Below you find the minimum direct gap, density and Poisson's ratio of 11 crystals that contain bromine. None of these values were measured. They were calculated with PBE in Quantum ESPRESSO.

```json
[
  {"crystal": "SrBr2 (fluorite)", "minimum direct gap (eV)": 4.530, "density (g/cm³)": 4.0, "Poisson's ratio": 0.3413},
  {"crystal": "LiBr (wurtzite)", "minimum direct gap (eV)": 4.911, "density (g/cm³)": 2.8, "Poisson's ratio": 0.3396},
  {"crystal": "BaBr2 (fluorite)", "minimum direct gap (eV)": 4.753, "density (g/cm³)": 4.2, "Poisson's ratio": 0.3335},
  {"crystal": "TlBr (rock salt)", "minimum direct gap (eV)": 2.284, "density (g/cm³)": 6.1, "Poisson's ratio": 0.3278},
  {"crystal": "KSrBr3 (P4/mbm)", "minimum direct gap (eV)": 3.980, "density (g/cm³)": 3.1, "Poisson's ratio": 0.3199},
  {"crystal": "CsTlBr2 (P-3m1)", "minimum direct gap (eV)": 3.280, "density (g/cm³)": 4.7, "Poisson's ratio": 0.3172},
  {"crystal": "CsPbBrCl2 (P4/mmm)", "minimum direct gap (eV)": 1.875, "density (g/cm³)": 4.1, "Poisson's ratio": 0.3131},
  {"crystal": "RbPb2PBr2 (P-6m2)", "minimum direct gap (eV)": 0.287, "density (g/cm³)": 5.7, "Poisson's ratio": 0.2963},
  {"crystal": "CsScPBr (R3m)", "minimum direct gap (eV)": 1.858, "density (g/cm³)": 4.0, "Poisson's ratio": 0.2821},
  {"crystal": "CsRbSnBr6 (F-43m)", "minimum direct gap (eV)": 1.321, "density (g/cm³)": 3.9, "Poisson's ratio": 0.2799},
  {"crystal": "KScPBr (R3m)", "minimum direct gap (eV)": 2.163, "density (g/cm³)": 3.0, "Poisson's ratio": 0.2757}
]
```

Let us start with the Poisson's ratio. SrBr2 has the highest Poisson's ratio in the table, at 0.3413. KScPBr has the lowest, at 0.2757. A pattern appears when we sort by Poisson's ratio. As the Poisson's ratio becomes higher, the minimum direct gap mostly becomes larger. Some crystals may break the pattern. Not every crystal follows this trend. Compare RbPb2PBr2 with KScPBr. RbPb2PBr2 has the higher Poisson's ratio of the two, 0.2963 against 0.2757. Yet its minimum direct gap is smaller, 0.287 eV against 2.163 eV.